## Computed substitution energy, distance to the site's neighbours and change in volume per atom for a set of antimony-doped crystals that contain sulfur

For each of 7 antimony-doped crystals that contain sulfur, the table gives the substitution energy, distance to the site's neighbours and change in volume per atom as calculated with MACE-MPA-0+D3(BJ) in MACE.

```
crystal,crystal structure,defect,substitution energy (eV),mean distance to neighbours (Å),change in volume (%)
MgZnSeS,P3m1,"Sb-doped, cell of 36 atoms",2.6,2.6104,1.08
HfS2,CdI2 type,"Sb-doped, +3% biaxial strain in the (0001) plane, cell of 27 atoms",4.3,2.6659,-0.05
W2Mo2SeS7,P3m1,"Sb-doped, cell of 48 atoms",2.5,2.7468,0.67
Cd3TeSeS,Cm,"Sb-doped, cell of 24 atoms",1.2,2.7520,-0.27
WTeS,P-6m2,"Sb-doped, cell of 24 atoms",0.4,2.7555,0.39
MoS2,R3m,"Sb-doped, cell of 48 atoms",1.9,2.7557,0.96
W3MoSe5S3,P3m1,"Sb-doped, cell of 36 atoms",1.7,2.7558,0.21
```

No crystal in the table exceeds Sb-doped HfS2 in substitution energy (4.3 eV), and none falls below Sb-doped WTeS (0.4 eV). A higher substitution energy mostly goes with a smaller distance to the site's neighbours in these crystals. Counter to this, Sb-doped MoS2 combines a higher substitution energy than Sb-doped Cd3TeSeS (1.9 eV against 1.2 eV) with a larger distance to the site's neighbours (2.7557 Å against 2.7520 Å).

The defects are neutral. Their energies refer to atoms exchanged with the pure elements.